Crystals that contain sodium and their density, mean nearest-neighbour distance and minimum direct gap

We report the density, mean nearest-neighbour distance and minimum direct gap of 12 crystals that contain sodium. The values were obtained from PBEsol calculations in GPAW.

```
crystal,structure,density (g/cm³),mean nearest-neighbour distance (Å),minimum direct gap (eV)
K2NaSbCl6,Fm-3m,2.5,2.84,3.2
NaLi5Bi2,P3m1,4.4,2.83,0.6
NaY3TeSeS3,P-6,2.9,2.62,1.3
Na3AsSe4,P-42_1c,3.9,2.58,0.4
Na4SnS4,P-42_1c,2.7,2.58,2.1
NaLiTa2Se6,R3,6.4,2.54,0.4
Na2In2GeS6,Cc,3.2,2.41,2.2
Na4H3F,Pm-3m,1.8,2.37,4.6
NaSnN,P6_3mc,5.0,2.29,1.4
NaSbN2,R-3m,5.8,2.24,2.1
NaInO2,I-42d,4.5,2.13,1.4
NaLi2H3,P-3m1,1.1,2.11,3.6
```

In most cases, the crystals with the larger minimum direct gap have the lower density. NaSbN2 and Na3AsSe4 run against this tendency. NaSbN2 has the larger minimum direct gap of the two (2.1 eV against 0.4 eV), yet its density is higher (5.8 g/cm³ against 3.9 g/cm³). A further exception is found for NaSnN relative to NaLi5Bi2. Its minimum direct gap of 1.4 eV is larger than the value of 0.6 eV for NaLi5Bi2. Its density, however, is higher, at 5.0 g/cm³ compared with 4.4 g/cm³.